**Crystals that contain carbon: calculated bulk modulus and transverse speed of sound**

This table collects Tersoff results for the bulk modulus and transverse speed of sound of 9 crystals that contain carbon. I performed the calculations with LAMMPS.

\begin{tabular}{lrrr}
\hline
crystal & structure & bulk modulus (GPa) & transverse speed of sound (km/s) \\
\hline
SiC3 & Imm2 & 604.4 & 11.771 \\
SiC7 & P-43m & 351.1 & 10.192 \\
SiC & wurtzite & 224.3 & 7.545 \\
SiC & P6\_3mc & 224.3 & 7.532 \\
SiC & P3m1 & 224.3 & 7.526 \\
SiC & R3m & 224.3 & 7.525 \\
SiC & zinc blende & 224.2 & 7.511 \\
Si3C & Imm2 & 144.8 & 5.707 \\
Si7C & P-43m & 122.1 & 5.254 \\
\hline
\end{tabular}

SiC3 shows the highest transverse speed of sound in the table, 11.771 km/s, while Si7C shows the lowest, 5.254 km/s. A higher bulk modulus mostly goes along with a higher transverse speed of sound in this set.